### Calculated Debye temperature, density and Young's modulus of crystals of space group Cmm2

For 13 crystals of space group Cmm2 we calculated the Debye temperature, density and Young's modulus with PET-OMat-S in UPET. The values are set out in the following table.

| crystal | elastic Debye temperature (K) | density (g/cm³) | Young's modulus (GPa) |
|---|---|---|---|
| ZrFe3Mo3Si6 | 522.6 | 6.4 | 237.58 |
| Hf2NbFeO8 | 512.7 | 7.2 | 235.47 |
| NbVIr2O8 | 505.1 | 8.1 | 245.05 |
| Co7Ru | 474.8 | 9.6 | 244.38 |
| IrRuW2O8 | 466.2 | 9.5 | 250.15 |
| ZrFe3Mo3Ge6 | 428.8 | 8.1 | 214.50 |
| ZrFe3Mo3Sn6 | 347.8 | 8.7 | 169.87 |
| Cu5Ir3 | 310.9 | 14.2 | 182.98 |
| Ta2W3Mo | 308.7 | 16.7 | 248.63 |
| Nb5W3 | 261.2 | 12.1 | 136.28 |
| Mg3HgSe2S2 | 227.9 | 4.0 | 43.52 |
| SiGe2Sn3C2 | 211.8 | 5.6 | 46.26 |
| Na3LiBr2Cl2 | 141.4 | 2.1 | 10.03 |

There is a general tendency for the Debye temperature to be higher where the Young's modulus is higher. Compare IrRuW2O8 with ZrFe3Mo3Si6: Young's modulus 250.15 GPa against 237.58 GPa, Debye temperature 466.2 K against 522.6 K. Here the higher Young's modulus comes with a lower Debye temperature, contrary to the tendency. Of the crystals listed, ZrFe3Mo3Si6 has the highest Debye temperature (522.6 K) and Na3LiBr2Cl2 the lowest (141.4 K).